Table of volume per atom and formation energy for crystals that contain arsenic

The table lists the volume per atom and formation energy of 9 crystals that contain arsenic. I calculated all values with mBEEF in VASP 6.6.1.

```
crystal                volume per atom (Å³)  formation energy (eV/atom)
MgZnSi2Sb2As2 (C2)                     25.5                       −0.15
ScPdAs (half-Heusler)                  18.8                       −1.17
Be2GeSnAs4 (I-4)                       20.9                       −0.26
CdSiSbAs (I2_12_12_1)                  26.9                       −0.06
TiRhAs (half-Heusler)                  16.4                       −1.05
HfRhAs (half-Heusler)                  17.9                       −1.13
Al2GaAsP2 (Imm2)                       21.2                       −0.64
MgSiAsP (I2_12_12_1)                   21.9                       −0.47
CaSiAsP (I2_12_12_1)                   23.2                       −0.71
```

The volume per atom and the formation energy tend to move together in this set: crystals with a larger volume per atom usually have a higher formation energy. CaSiAsP does not follow this: its volume per atom is larger than that of Be2GeSnAs4 (23.2 Å³ against 20.9 Å³), yet its formation energy is lower (−0.71 eV/atom against −0.26 eV/atom). The same kind of exception appears when I compare ScPdAs with TiRhAs. The volume per atom of ScPdAs is 18.8 Å³ and that of TiRhAs is 16.4 Å³, so ScPdAs has the larger volume per atom. Even so, the formation energy of ScPdAs (−1.17 eV/atom) is lower than that of TiRhAs (−1.05 eV/atom). For the crystals that contain silicon, 4 in all, the mean volume per atom comes to 24.4 Å³, against 19.0 Å³ for the remaining ones.